## Computed lattice parameter c, volume per atom, density and Fermi velocity of crystals of space group P-3m1

This memo covers 10 crystals of space group P-3m1. For each, lattice parameter c, volume per atom, density and Fermi velocity were calculated with AM05, using VASP.

```
crystal  c (Å)  volume per atom (Å³)  density (g/cm³)  mean Fermi velocity (×10⁵ m/s)
ZnCoTe2  5.149                  19.5             8.07                             4.5
NaVS2    6.650                  17.7             3.24                             0.9
ZnGa2Ni  4.824                  15.4             7.09                             8.1
CuAu2    6.598                  15.3            16.54                            11.4
NbMnP2   6.024                  13.7             6.34                             3.2
TaNbN2   5.845                  10.7            11.74                             4.3
TaMoN2   5.734                  10.1            12.47                             6.2
NbMoN2   5.714                  10.1             8.90                             6.1
WMoN2    5.693                   9.8            13.01                             7.6
CrMoN2   5.347                   8.8             8.29                             4.6
```

The trend is positive. Crystals whose density is higher usually show a higher Fermi velocity. TaNbN2 and ZnGa2Ni do not fit. With 11.74 g/cm³ against 7.09 g/cm³, TaNbN2 has the higher density. Its Fermi velocity, 4.3 ×10⁵ m/s, is nonetheless lower than that of ZnGa2Ni, 8.1 ×10⁵ m/s. CuAu2 has the highest Fermi velocity in the table, at 11.4 ×10⁵ m/s. NaVS2 has the lowest, at 0.9 ×10⁵ m/s.